## Calculated band gap and ionisation energy of films with (100) faces

We calculated the band gap and ionisation energy of 18 films with (100) faces with HSE06 in VASP and give the results in the table. Before these calculations, the structures had been relaxed with PBE.

```
crystal         crystal structure                     film  band gap (eV)  ionisation energy (eV)
Li3PSe4(100)                I-42m                    8.9 Å           2.13                     6.0
Al3SbAs2(100)               I-4m2                    6.3 Å           0.54                     5.4
Cu3I2Br(100)                 Imm2                    4.2 Å           3.22                     5.7
Ga3Sb2P(100)                I-4m2                    8.5 Å           1.03                     5.0
Ga2O3(100)                      –  12 Å, Ga at the surface           3.78                     8.3
SiGe(100)                    Pnma          9.8 Å, H-capped           1.38                     4.8
Sn2SeS(100)                Pmn2_1                    4.1 Å           1.46                     5.3
Pb3SeS2(100)                 C2/m                    6.4 Å           0.55                     4.7
In3AsP2(100)                I-4m2                    4.3 Å           2.37                     5.7
ZnSiN2(100)                Pna2_1                    7.9 Å           3.25                     6.4
ZrTiO4(100)                     –    8 Å, O at the surface           4.53                     7.9
Mg5Te2S3(100)               I-4m2                    4.3 Å           2.63                     5.4
BaHCl(100)                 P4/nmm                    4.4 Å           5.13                     6.4
GaIn2Sb3(100)               I-4m2                    4.6 Å           1.34                     5.2
Pb5Se4S(100)                 Immm                    8.7 Å           1.75                     5.2
Al2O3(100)                   C2/m                   11.6 Å           5.98                     8.2
AlGaInAs3(100)               Imm2                    8.3 Å           1.71                     5.4
Pb6SeS5(100)                 C2/m                   12.8 Å           1.69                     4.9
```

Of the crystals in the table, Al2O3(100) has the largest band gap, 5.98 eV, and Al3SbAs2(100) the smallest, 0.54 eV. Crystals with a higher ionisation energy mostly have a larger band gap as well, though not in every case. This does not hold for Al3SbAs2(100) against Pb6SeS5(100). With 5.4 eV its ionisation energy is higher than the 4.9 eV of Pb6SeS5(100), but its band gap is smaller: 0.54 eV compared with 1.69 eV. Averaged over the 3 crystals that contain oxygen, the band gap is 4.76 eV. Over the rest it is 2.01 eV.